Table: volume per atom, density and formation energy of crystals that contain niobium

The following 11 crystals that contain niobium were calculated with PBE in the unnamed plane-wave code. The table gives their volume per atom, density and formation energy. The column for mean atomic mass is derived from the formula of each crystal and involves no calculation. The calculations say nothing about whether all of these crystals can be made, and some of them exist only on paper.

| crystal | structure | volume per atom (Å³) | density (g/cm³) | mean atomic mass (u) | formation energy (eV/atom) |
|---|---|---|---|---|---|
| ScNb3Re2 | Imm2 | 18.204 | 10.6 | 116.02 | -0.14 |
| NbFeSb | half-Heusler | 17.626 | 8.5 | 90.17 | -0.35 |
| NbCo3Ru3Mo | Pm | 13.187 | 10.5 | 83.61 | -0.10 |
| HfNbC2 | P-6m2 | 12.379 | 9.9 | 73.85 | -0.18 |
| Zr2Hf2NbVN6 | P3m1 | 11.241 | 9.4 | 63.94 | -1.43 |
| NbN | wurtzite | 13.242 | 6.7 | 53.46 | -0.75 |
| Ca2NbBiO6 | P4/mmm | 15.173 | 5.2 | 47.80 | -2.09 |
| ZrNbVN3 | I4mm | 10.839 | 7.1 | 46.18 | -1.18 |
| Ti2NbMn3P6 | P-31m | 14.477 | 5.2 | 44.94 | -0.81 |
| SrCaNb2O6 | Pmm2 | 13.318 | 5.1 | 40.95 | -2.78 |
| KNbO3 | R3m | 13.425 | 4.5 | 36.00 | -2.53 |

Across the table, ScNb3Re2 is at the top end of the density range with 10.6 g/cm³, and KNbO3 is at the bottom end with 4.5 g/cm³. Crystals with a higher density tend to have a higher mean atomic mass as well, though not without exception.

HfNbC2 is an exception to this: its density is higher than that of NbFeSb (9.9 g/cm³ against 8.5 g/cm³), yet its mean atomic mass is lower (73.85 u against 90.17 u). Although the atoms of NbFeSb are heavier on average than those of HfNbC2, they take up more room, at 17.626 Å³ against 12.379 Å³. This is why NbFeSb has the lower density. Crystals that contain oxygen, 3 in total, average 4.9 g/cm³ in density, compared with 8.5 g/cm³ for the remaining ones.